### Results on electron affinity, band gap, surface energy and ionisation energy for films that contain calcium

Calculations with PBEsol in GPAW 26.7.0 have now been completed for 9 films that contain calcium, and the table presents the resulting electron affinity, band gap, surface energy and ionisation energy.

| crystal | crystal structure | film | electron affinity (eV) | band gap (eV) | surface energy (J/m²) | ionisation energy (eV) |
|---|---|---|---|---|---|---|
| Ca3H2I4(100) | I4/mmm | 8.9 Å | 3.00 | 3.2 | 0.135 | 6.23 |
| Ba2CaF6(11-20) | P-3m1 | 8.5 Å | 0.81 | 5.7 | 0.372 | 6.49 |
| CaV2O6(110) | C2/m | 3.4 Å | 4.48 | 2.7 | 0.434 | 7.15 |
| CaZn2Sb2(11-20) | P-3m1 | 4.4 Å | 3.35 | 1.3 | 0.503 | 4.62 |
| Ca2SbCl(11-20) | P3m1 | 9.2 Å | 2.80 | 1.3 | 0.503 | 4.09 |
| Ca4SbPO(100) | I4mm | 4.5 Å | 1.62 | 1.0 | 0.714 | 2.60 |
| Ca4P2O(100) | I4/mmm | 4.5 Å | 1.96 | 1.1 | 0.749 | 3.07 |
| CaBe2As2(11-20) | P-3m1 | 5.8 Å | 3.49 | 0.7 | 0.824 | 4.20 |
| Ca4SbAsO(100) | I4mm | 9.1 Å | 2.43 | 0.3 | 0.846 | 2.78 |

The table shows a tendency for the band gap to decrease as the surface energy increases, though not without exceptions. One departure from the trend concerns Ba2CaF6(11-20) and Ca3H2I4(100). With a surface energy of 0.372 J/m², Ba2CaF6(11-20) lies above Ca3H2I4(100) at 0.135 J/m², but its band gap, 5.7 eV, is larger than that of Ca3H2I4(100), 3.2 eV.